Titanium-doped crystals: maximum atomic spin moment, density of states near the Fermi level and substitution energy

This table covers 6 titanium-doped crystals. Listed are maximum atomic spin moment, density of states near the Fermi level and substitution energy, calculated at the PBEsol level with VASP.

| crystal | crystal structure | defect | max. spin moment of an atom (μB) | DOS within 0.4 eV of the Fermi level (states/eV per atom) | substitution energy (eV) |
|---|---|---|---|---|---|
| CrIr3 | Cu3Au type | Ti-doped, cell of 32 atoms | 1.7 | 0.758 | -1.8 |
| VPt3 | Cu3Au type | Ti-doped, cell of 32 atoms | 1.4 | 0.987 | -1.6 |
| Cr2FeS4 | spinel | Ti-doped, cell of 28 atoms | 2.7 | 0.604 | -1.7 |
| ScTe | NiAs type | Ti-doped, cell of 36 atoms | 0.9 | 0.796 | 1.2 |
| Hf4N3 | R3m | Ti-doped, cell of 28 atoms | 0.1 | 0.426 | 0.0 |
| V2AlO4 | Imma | Ti-doped, cell of 28 atoms | 2.3 | 0.489 | -1.4 |

The table shows a tendency for maximum atomic spin moment to be smaller where substitution energy is higher. Compare Ti-doped Cr2FeS4 and Ti-doped CrIr3: Ti-doped Cr2FeS4 has the higher substitution energy (-1.7 eV, -1.8 eV), yet its maximum atomic spin moment of 2.7 μB is larger than that of Ti-doped CrIr3, 1.7 μB. Of all entries, Ti-doped ScTe shows the highest substitution energy and Ti-doped CrIr3 the lowest: 1.2 eV against -1.8 eV. Defect energies are given for neutral defects, with atoms exchanged with the pure elements.